**Calculated band gap, surface energy, ionisation energy and mean nearest-neighbour distance of films with (010) faces**

With PBEsol in GPAW, the band gap, surface energy, ionisation energy and mean nearest-neighbour distance were calculated for 9 films with (010) faces, and the table collects the results.

| crystal | crystal structure | film | band gap (eV) | surface energy (J/m²) | ionisation energy (eV) | mean nearest-neighbour distance (Å) |
|---|---|---|---|---|---|---|
| Y4InN5(010) | Immm | 9.7 Å | 0.75 | 1.051 | 3.6 | 2.332 |
| ScOF(010) | P2_1/c | 7.7 Å | 2.71 | 2.068 | 3.9 | 1.991 |
| In3Sb2P(010) | Imm2 | 6.7 Å | 0.26 | 0.513 | 4.8 | 2.656 |
| InTe(010) | C2/m | 6.7 Å | 0.15 | 0.455 | 4.8 | 2.761 |
| GaCuSeS(010) | Cc | 11.5 Å | 1.07 | 0.467 | 5.3 | 2.290 |
| Al4AsP3(010) | Cm | 3.9 Å | 2.10 | 0.767 | 5.9 | 2.314 |
| NaNO2(010) | Imm2 | 5.4 Å | 2.59 | 0.315 | 6.3 | 1.520 |
| AlInO3(010) | Cc | 6.1 Å | 2.09 | 1.281 | 6.5 | 1.793 |
| GeSnO4(010) | Cmmm | 6.6 Å | 1.33 | 0.998 | 7.7 | 1.928 |

Of the crystals listed, ScOF(010) has the largest band gap, at 2.71 eV, and InTe(010) the smallest band gap, at 0.15 eV. On the whole, the mean nearest-neighbour distance falls as the band gap rises, though not in every case. A counterexample is ScOF(010), whose band gap of 2.71 eV is larger than the 2.09 eV of AlInO3(010), while its mean nearest-neighbour distance, 1.991 Å, is larger than the 1.793 Å found for AlInO3(010). Nearly equal in band gap (2.10 eV and 2.09 eV), Al4AsP3(010) and AlInO3(010) differ clearly in mean nearest-neighbour distance (2.314 Å and 1.793 Å). The 4 crystals that contain oxygen have a mean band gap of 2.18 eV, the others one of 0.87 eV.